### How point defects in crystals that contain indium compare: maximum gap near the Fermi level and defect formation energy

Here are 11 point defects in crystals that contain indium with their maximum gap near the Fermi level and defect formation energy. None of these numbers were measured. They come from PBE calculations run in CP2K.

```
crystal,crystal structure,defect,max. gap near the Fermi level (eV),defect formation energy (eV)
Al4GaInN6,Cm,"N vacancy (site 5 of 6), cell of 35 atoms",2.4,2.963
Sc2Al3In3N8,Cmm2,"In-on-Al antisite (site 1 of 2), cell of 32 atoms",1.6,2.908
KInS2,R-3m,"In-on-K antisite, cell of 28 atoms",1.5,1.682
GaInO3,R32,"H interstitial, cell of 41 atoms",1.3,0.989
ScInO3,P6_3/mmc,"Sc interstitial, cell of 31 atoms",1.1,1.098
GaInTe2,–,"In vacancy (site 2 of 2), sheet, cell of 35 atoms",1.0,2.307
GaIn3N4,P3m1,"N vacancy (site 2 of 4), cell of 31 atoms",0.7,1.184
Sc3In2N5,C2/m,"N vacancy (next to 4 In and 2 Sc), cell of 29 atoms",0.6,1.695
GaInCu2S4,I-4,"Cu vacancy (site 1 of 2), cell of 31 atoms",0.5,0.656
In2CdSe4,P-42m,"Cd vacancy, cell of 27 atoms",0.5,2.538
Sc5InN6,C2/m,"N vacancy (next to 6 Sc), cell of 23 atoms",0.4,3.754
```

At the top for maximum gap near the Fermi level stands the N vacancy in Al4GaInN6, with 2.4 eV. At the bottom stands the N vacancy in Sc5InN6, with 0.4 eV. Does the defect formation energy follow the maximum gap near the Fermi level here? Not in any clear way. These are neutral defects. The energies count atoms as coming from, or going to, the pure elements.